Below are 8 sheets that contain selenium. Their band gap and mean nearest-neighbour distance come from calculations with LDA, run in SIESTA.

```
crystal	form	band gap (eV)	mean nearest-neighbour distance (Å)
GaSe	2 layers	1.5	2.440
NbTeSe	single layer	0.0	2.656
GaIn3SeS3	single layer	1.9	2.459
Ga3In3Se4S2	single layer	1.9	2.459
WMo3Te6Se2	single layer	0.0	2.676
InSb3Te3Se3	single layer	0.5	2.837
VReSe3S	single layer	1.0	2.403
Sn2Se3S	single layer	0.7	2.652
```

Sorting the rows by band gap reveals a pattern. Crystals whose band gap is larger tend to have a mean nearest-neighbour distance that is smaller, though not in every case. The tendency does not hold everywhere. Take GaIn3SeS3 and VReSe3S. The band gap of GaIn3SeS3 is 1.9 eV and that of VReSe3S is 1.0 eV, so GaIn3SeS3 has the larger band gap. Even so, the mean nearest-neighbour distance of GaIn3SeS3 is larger than that of VReSe3S, 2.459 Å compared with 2.403 Å.